## Computed lattice parameter a and band gap for crystals of space group R-3m that contain oxygen

For 8 crystals of space group R-3m that contain oxygen, we calculate the lattice parameter a and band gap with HISS, running the calculations in the unnamed code, and collect the results in the table below.

| crystal | a (Å) | band gap (eV) |
|---|---|---|
| CoNiO2 | 2.7887 | 0.0 |
| CoPtO2 | 2.8125 | 0.0 |
| NiO | 2.9467 | 5.8 |
| AlGaAu2O4 | 2.9518 | 2.1 |
| GaAgO2 | 2.9808 | 2.9 |
| AlInAu2O4 | 3.0945 | 1.9 |
| VPbO2 | 3.1217 | 0.0 |
| InCuO2 | 3.2870 | 2.7 |

We find no obvious pattern linking the band gap to the lattice parameter a across the table.